## Lattice parameter a, density and effective electron mass of crystals with the cubic perovskite structure

Below are 10 crystals with the cubic perovskite structure, each with its lattice parameter a, density and effective electron mass as calculated with r2SCAN+rVV10 in VASP.

| crystal | a (Å) | density (g/cm³) | electron mass (mₑ) |
|---|---|---|---|
| RbCdF3 | 4.407 | 4.944 | 0.439 |
| PbZrO3 | 4.152 | 8.039 | 0.284 |
| HfPbO3 | 4.109 | 10.380 | 0.281 |
| HfSnO3 | 4.097 | 8.333 | 0.258 |
| SnPbO3 | 4.070 | 9.207 | 0.270 |
| HfGeO3 | 4.057 | 7.441 | 0.291 |
| KZnF3 | 4.033 | 4.089 | 0.453 |
| BaTiO3 | 3.999 | 6.056 | 0.630 |
| KMgF3 | 3.953 | 3.237 | 0.514 |
| ScAlO3 | 3.603 | 4.257 | 0.634 |

- The density ranges from 3.237 g/cm³ for KMgF3 up to 10.380 g/cm³ for HfPbO3.
- Crystals with a larger effective electron mass mostly have a lower density.
- Compare HfPbO3 and HfSnO3. The effective electron mass of HfPbO3 is larger, 0.281 mₑ against 0.258 mₑ, but its density is higher: 10.380 g/cm³ against 8.333 g/cm³.
- BaTiO3 and KZnF3 also break the tendency. BaTiO3 has the larger effective electron mass of the two, 0.630 mₑ against 0.453 mₑ, while its density of 6.056 g/cm³ is higher than the 4.089 g/cm³ of KZnF3.
- If we group by whether the crystals contain lead, the 3 that do average 9.209 g/cm³ in density, and the others 5.480 g/cm³.
- Swapping one element for the next one down its group raises the density each time: HfGeO3 7.441 g/cm³, HfSnO3 8.333 g/cm³, HfPbO3 10.380 g/cm³.